For 9 crystals that contain oxygen we computed the net spin moments per atom with HSEsol in the unnamed code, and the results are collected in the table. We did not relax the structures with the same method. They had been relaxed with PBE before these calculations. We list the mean atomic mass as well, but it is fixed by the formula and not computed in these runs.

| crystal | net moment per atom (μB) | mean atomic mass (u) |
|---|---|---|
| Sr2HfRuO6 (C2/m) | 0.200 | 55.08 |
| In2CuO4 (spinel) | 0.143 | 51.03 |
| TiTaO4 (I4_1md) | 0.167 | 48.80 |
| Ca2HfRuO6 (C2/m) | 0.200 | 45.57 |
| FeSbO3 (R3c) | 0.000 | 45.12 |
| GaCuO2 (P3m1) | 0.043 | 41.32 |
| Mn2NiO3 (P-3m1) | 0.000 | 36.09 |
| VO2 (C2/m) | 0.333 | 27.65 |
| VPO4 (Cmcm) | 0.333 | 24.32 |

We looked for a trend between the net spin moment per atom and the mean atomic mass here and found none worth stating.